The table below lists the minimum direct gaps of 10 crystals that contain oxygen, calculated with revPBE in SIESTA 5.4.2. All structures were first relaxed with PBE and then used unchanged in the calculations. The mean atomic mass in the table is not a calculated result but follows directly from the chemical formula.

| crystal | structure | mean atomic mass (u) | minimum direct gap (eV) |
|---|---|---|---|
| In2CdO4 | spinel | 58 | 1.07 |
| TaVO5 | Pmn2_1 | 45 | 1.84 |
| LaSO | Cmce | 62 | 2.02 |
| LiTi2BiO6 | P4/mmm | 41 | 2.32 |
| LaAl2BiO6 | P-3m1 | 50 | 2.55 |
| La2Ti2O7 | Fd-3m | 44 | 2.84 |
| TiO2 | P3_221 | 27 | 3.39 |
| TaBiO4 | I4_1/amd | 76 | 3.47 |
| SrHfAl2O6 | Imm2 | 42 | 4.12 |
| HfO2 | P4_2/nmc | 70 | 4.73 |

There is no obvious connection between the minimum direct gap and the mean atomic mass of these crystals. Of the crystals listed, HfO2 has the largest minimum direct gap (4.73 eV) and In2CdO4 the smallest (1.07 eV).